For 10 crystals of space group P3m1 we calculated bulk modulus and Young's modulus with SevenNet-0, using SevenNet, and collected the results in the table.

| crystal | bulk modulus (GPa) | Young's modulus (GPa) |
|---|---|---|
| TiTaNb2Co8 | 212 | 134.25 |
| NiCu2Pt | 173 | 145.97 |
| ZrTiMoN3 | 245 | 160.49 |
| TiCo3Cu4 | 124 | 85.52 |
| NiCu3PtIr | 182 | 142.29 |
| GeSn6C5 | 116 | 118.83 |
| TaVCN | 287 | 245.99 |
| Li3LaBiP | 48 | 55.55 |
| In3TlN4 | 106 | 111.54 |
| In3TlSb4 | 36 | 30.37 |

Crystals with a higher Young's modulus mostly have a higher bulk modulus as well. The tendency does not hold for NiCu2Pt and TiTaNb2Co8. The Young's modulus of NiCu2Pt is higher, at 145.97 GPa against 134.25 GPa, but its bulk modulus is lower: 173 GPa against 212 GPa. TaVCN tops the table in Young's modulus with 245.99 GPa, while In3TlSb4 comes last with 30.37 GPa. For the 3 crystals that contain nitrogen, the mean Young's modulus is 172.67 GPa. For all other crystals it is 101.83 GPa.